This memo covers 12 crystals of two elements. For each one the table gives density and Fermi velocity, as calculated with PBEsol in VASP 6.6.1.

```json
[
  {"crystal": "TeSe3 (P4/mmm)", "density (g/cm³)": 6.27, "mean Fermi velocity (×10⁵ m/s)": 12.64},
  {"crystal": "BAs (NiAs type)", "density (g/cm³)": 5.84, "mean Fermi velocity (×10⁵ m/s)": 11.31},
  {"crystal": "ZnN2 (I4/mmm)", "density (g/cm³)": 3.10, "mean Fermi velocity (×10⁵ m/s)": 5.50},
  {"crystal": "ThBi (R-3m)", "density (g/cm³)": 12.21, "mean Fermi velocity (×10⁵ m/s)": 5.44},
  {"crystal": "ThGa (R-3m)", "density (g/cm³)": 9.46, "mean Fermi velocity (×10⁵ m/s)": 5.20},
  {"crystal": "FePt (P4/mmm)", "density (g/cm³)": 15.65, "mean Fermi velocity (×10⁵ m/s)": 5.07},
  {"crystal": "CuPt (Amm2)", "density (g/cm³)": 15.21, "mean Fermi velocity (×10⁵ m/s)": 4.50},
  {"crystal": "ThGa (CsCl type)", "density (g/cm³)": 10.30, "mean Fermi velocity (×10⁵ m/s)": 4.42},
  {"crystal": "TiIr (Pmma)", "density (g/cm³)": 13.57, "mean Fermi velocity (×10⁵ m/s)": 4.12},
  {"crystal": "Nb3Sn (Cu3Au type)", "density (g/cm³)": 9.09, "mean Fermi velocity (×10⁵ m/s)": 3.11},
  {"crystal": "CrGe (P6_3/mmc)", "density (g/cm³)": 5.71, "mean Fermi velocity (×10⁵ m/s)": 2.16},
  {"crystal": "CdO (CsCl type)", "density (g/cm³)": 8.83, "mean Fermi velocity (×10⁵ m/s)": 1.54}
]
```

- There is no obvious pattern connecting Fermi velocity with density in the table.
- Look at ZnN2 and ThBi: with Fermi velocity at 5.50 ×10⁵ m/s and 5.44 ×10⁵ m/s they are close, yet the density is 3.10 g/cm³ for one and 12.21 g/cm³ for the other.
- For Fermi velocity, the range runs from 1.54 ×10⁵ m/s for CdO up to 12.64 ×10⁵ m/s for TeSe3.